Crystals of three elements: elastic constant C44, elastic constant C13 and maximum zone-centre phonon frequency without LO shift

For 15 crystals of three elements, the elastic constant C44, elastic constant C13 and maximum zone-centre phonon frequency without LO shift given here were calculated with PBE, using the unnamed code.

```
crystal,structure,C44 (GPa),C13 (GPa),"max. phonon at Γ, no LO shift (cm⁻¹)"
AlCuAg,I4mm,70.92,97,242.1
Fe3Co2Ni,P-3m1,42.71,103,257.9
CdHgS2,P3m1,13.87,36,273.1
HfAlCu2,P4mm,75.30,106,280.6
Al3CuPt,P3m1,67.50,63,360.8
CaZnO2,P-6m2,61.20,65,497.6
V2SiC,P4/mmm,51.77,78,539.1
ScInO3,R-3c,59.79,81,616.8
Ti2AlN3,P6_3mc,72.93,133,693.1
WMoC,I-4m2,152.59,164,742.5
MoSiC2,P3m1,76.80,118,759.6
Ge3Sn3N8,P-6,45.38,41,818.6
SnSiO4,I-4,14.29,17,919.5
LiHgC12,P6/mmm,0.09,0,1386.5
LiInC12,P6/mmm,0.00,2,1397.7
```

With 152.59 GPa, WMoC shows the highest elastic constant C44 of the set, while LiInC12, with 0.00 GPa, shows the lowest. A tendency can be seen for the elastic constant C13 to be higher in those crystals whose elastic constant C44 is higher. An exception is Al3CuPt compared with Fe3Co2Ni: its elastic constant C44 is higher, 67.50 GPa against 42.71 GPa, yet its elastic constant C13, 63 GPa, is lower than the 103 GPa of Fe3Co2Ni.